## Minimum direct gap and volume per atom for a set of crystals of space group P-4m2

The table lists the minimum direct gap and volume per atom of 9 crystals of space group P-4m2, calculated with PBE in VASP. Note on the mass column: these values follow from the formulas and are not calculated results.

```
crystal   mean atomic mass (u)  minimum direct gap (eV)  volume per atom (Å³)
YNbO4                       41                     2.08                 11.72
Si7Sn                       39                     0.36                 22.10
Y2AlInN4                    47                     0.84                 15.22
HfTiS4                      59                     0.36                 19.41
MgZnTe2                     86                     1.48                 31.96
TaInO4                      60                     3.01                 11.60
Hf3TiO8                     59                     2.30                 10.96
Cd2TeSe                    108                     0.40                 32.94
Al3BAs4                     49                     0.88                 21.03
```

Crystals with a larger volume per atom tend to have a smaller minimum direct gap, though not without exception. The trend does not hold for MgZnTe2 and HfTiS4. Although MgZnTe2 has the larger volume per atom, 31.96 Å³ compared with 19.41 Å³, its minimum direct gap of 1.48 eV is larger than that of HfTiS4, 0.36 eV. Averaged over the 3 crystals that contain oxygen, the minimum direct gap comes to 2.46 eV, compared with 0.72 eV for the rest.